### Calculated refractive index, static permittivity, mean nearest-neighbour distance and maximum zone-centre phonon frequency without LO shift for crystals that contain titanium

This table lists refractive index, static permittivity, mean nearest-neighbour distance and maximum zone-centre phonon frequency without LO shift for 7 crystals that contain titanium, all calculated with PBEsol in the unnamed plane-wave code.

| crystal | long-wavelength refractive index | static relative permittivity | mean nearest-neighbour distance (Å) | max. phonon at Γ, no LO shift (cm⁻¹) |
|---|---|---|---|---|
| ZrTi2Pb3O9 (Pmm2) | 2.57 | 109 | 2.02 | 716 |
| CaTiO3 (R3c) | 2.40 | 53 | 1.96 | 815 |
| Ba3TiSn2O9 (P-3m1) | 2.27 | 32 | 2.18 | 740 |
| TiSi3O8 (C2/m) | 2.14 | 26 | 1.79 | 883 |
| BaTiF6 (R-3m) | 1.64 | 13 | 1.98 | 606 |
| HfTiO4 (P2_1/m) | 1.89 | 11 | 1.88 | 982 |
| TiSi2O6 (C2) | 1.70 | 6 | 1.64 | 1086 |

Crystals with a higher maximum zone-centre phonon frequency without LO shift mostly have a smaller mean nearest-neighbour distance. It doesn't hold for Ba3TiSn2O9 compared with BaTiF6. Its maximum zone-centre phonon frequency without LO shift is higher (740 cm⁻¹ against 606 cm⁻¹), yet its mean nearest-neighbour distance, at 2.18 Å, is larger than that of BaTiF6, at 1.98 Å. The range of maximum zone-centre phonon frequency without LO shift runs from 606 cm⁻¹ for BaTiF6 up to 1086 cm⁻¹ for TiSi2O6.